For 8 crystals of space group Cmcm, we report the volume per atom and effective hole mass as obtained from calculations with r2SCAN, run in VASP 6.6.1. No calculation is needed for the mean atomic mass, which is obtained from the composition given by the formula.

```
crystal  volume per atom (Å³)  hole mass (mₑ)  mean atomic mass (u)
KAuSe                   30.05           0.810                 105.0
RbAuSe                  32.99           0.835                 120.5
CsAuSe                  36.89           0.848                 136.3
VBiSe4                  31.23           1.009                  96.0
CsCu2I3                 36.53           1.551                 106.8
CrPO4                   10.29           2.223                  24.5
Li2SeO4                 10.81           2.359                  22.4
TaFeO4                  12.99           3.048                  50.1
```

The effective hole mass is largest for TaFeO4, with 3.048 mₑ, and smallest for KAuSe, with 0.810 mₑ. In general, the mean atomic mass runs against the effective hole mass: where the effective hole mass is larger, the mean atomic mass is usually lower. An example that runs the other way is CsAuSe, whose effective hole mass of 0.848 mₑ is larger than the 0.810 mₑ of KAuSe, while its mean atomic mass, 136.3 u, is higher than the 105.0 u found for KAuSe.